Below, minimum direct gap and formation energy for 6 crystals that contain antimony. All of it was calculated in VASP 6.6.1 at the PBEsol level.

\begin{tabular}{lrr}
\hline
crystal & minimum direct gap (eV) & formation energy (eV/atom) \\
\hline
Al7SbAs2P4 (Cm) & 0.61 & -0.4442 \\
Al2InSb3 (Imm2) & 0.80 & -0.0961 \\
CaZrNi2Sb2 (R3m) & 0.82 & -0.7643 \\
K2SrSb2O7 (I4/mmm) & 0.94 & -1.9235 \\
Ir2SbAsS2 (P2\_1) & 1.52 & -0.5675 \\
La3Sb5O12 (I-43m) & 3.11 & -2.2909 \\
\hline
\end{tabular}

As the formation energy goes up, the minimum direct gap mostly goes down. The trend fails for Al2InSb3 and Al7SbAs2P4. Al2InSb3 leads in formation energy, −0.0961 eV/atom to −0.4442 eV/atom, and yet its minimum direct gap of 0.80 eV is larger than the 0.61 eV of Al7SbAs2P4. The largest minimum direct gap belongs to La3Sb5O12, at 3.11 eV, and the smallest minimum direct gap to Al7SbAs2P4, at 0.61 eV. These results do not settle whether every crystal here can be made. Some of them are only known on paper.